Below are 7 crystals of space group Pm. For each, lattice parameter b and lattice parameter a were calculated with PBE+D3, using CP2K.

```
crystal         b (Å)  a (Å)
AlIn5Sb4N2     4.1742  7.446
Al3GaSbAs2P    4.0824  7.066
Sn2Se3S        3.8551  6.047
Al2Ga2Sb3P     4.2461  6.990
Si3Ge8C        3.8623  6.727
AlGa2InBi2As2  4.3549  7.545
Bi4Sb4Te5SeS6  4.1638  7.217
```

The lattice parameter a is largest for AlGa2InBi2As2 (7.545 Å) and smallest for Sn2Se3S (6.047 Å). Sorted by lattice parameter a, the crystals show a mostly rising lattice parameter b. A crystal with a larger lattice parameter a usually has a larger lattice parameter b. Compare Bi4Sb4Te5SeS6 and Al2Ga2Sb3P. For Bi4Sb4Te5SeS6, the lattice parameter a is 7.217 Å, for Al2Ga2Sb3P it is 6.990 Å. So the lattice parameter a of Bi4Sb4Te5SeS6 is larger. But the lattice parameter b of Bi4Sb4Te5SeS6, 4.1638 Å, is smaller than that of Al2Ga2Sb3P, 4.2461 Å. Split the table by whether the crystals contain aluminium. The 4 that do have a mean lattice parameter a of 7.262 Å. The others have a mean of 6.664 Å.